# Calculated effective electron mass and minimum direct gap for crystals that contain zirconium

This table lists the effective electron mass and minimum direct gap of 14 crystals that contain zirconium. We calculate all values with PBEsol+U in SIESTA 5.4.2. A prior relaxation with PBEsol provides the crystal structures for these calculations.

```
crystal	structure	electron mass (mₑ)	minimum direct gap (eV)
ZrGeO4	P-4m2	0.25	0.99
Sr2ZrPbO6	Amm2	0.26	1.18
ZrTiPb2O6	P4/mmm	0.27	2.16
Ba3ZrTi2O9	P4mm	0.69	2.33
ZrHfPb2O6	I4mm	0.32	2.54
ZrTiPb2O6	Pmm2	0.31	2.56
ZrTiPb2O6	Imm2	0.31	2.75
Sr2ZrSnO6	Amm2	0.31	2.80
ZrSnO4	Pc	0.54	3.04
ZrTiO4	Pc	1.71	3.34
Sr2ZrTiO6	Amm2	0.70	3.35
Sr2ZrHfO6	Amm2	0.65	3.77
Zr3GeO8	P-43m	2.06	4.03
ZrHf2SiO8	I-4m2	0.59	4.10
```

ZrGeO4 shows the smallest effective electron mass (0.25 mₑ), while Zr3GeO8 shows the largest (2.06 mₑ). In most cases, a crystal whose minimum direct gap is larger also has a larger effective electron mass. Sr2ZrSnO6 breaks the pattern relative to Ba3ZrTi2O9. Its minimum direct gap is larger (2.80 eV against 2.33 eV), while its effective electron mass is smaller (0.31 mₑ against 0.69 mₑ). A further exception involves ZrHf2SiO8 and ZrTiO4. ZrHf2SiO8 has the larger minimum direct gap (4.10 eV against 3.34 eV), but its effective electron mass is smaller (0.59 mₑ against 1.71 mₑ). The mean effective electron mass is 0.29 mₑ among the 5 crystals that contain lead and 0.83 mₑ among the others. Zr3GeO8 and ZrHf2SiO8 match closely in minimum direct gap (4.03 eV against 4.10 eV) and still differ clearly in effective electron mass (2.06 mₑ against 0.59 mₑ).